## Shear moduli of crystals of space group P2/m

The table below gives shear moduli for 11 crystals of space group P2/m, calculated with SevenNet-0 using SevenNet. The mean atomic mass in the table is not a result of the calculations. It follows directly from the formula.

| crystal | shear modulus (GPa) | mean atomic mass (u) |
|---|---|---|
| Pb6SeS5 | 22.2 | 123.5 |
| Mn3ZnF8 | 26.7 | 31.8 |
| Al3Cu5 | 33.6 | 49.8 |
| MnCu5 | 35.5 | 62.1 |
| NbW3 | 40.6 | 161.1 |
| AlInCu2O4 | 41.4 | 41.6 |
| Cu2AgPt | 42.9 | 107.5 |
| MnCoAs2P2 | 45.1 | 54.3 |
| MgPbB4C4 | 47.7 | 32.3 |
| Fe4Ni5Pt | 49.8 | 71.2 |
| FeNi2Pt | 56.5 | 92.1 |

Knowing the shear modulus of a crystal in this table tells you little about its mean atomic mass. FeNi2Pt has the highest shear modulus in the table, at 56.5 GPa. The lowest shear modulus belongs to Pb6SeS5, at 22.2 GPa. If you separate the 3 crystals that contain platinum from the others, their mean shear modulus is 49.7 GPa, against 36.6 GPa for the remainder. Keep in mind that these calculations say nothing about whether each crystal can be made. Some have never been made and exist only on paper.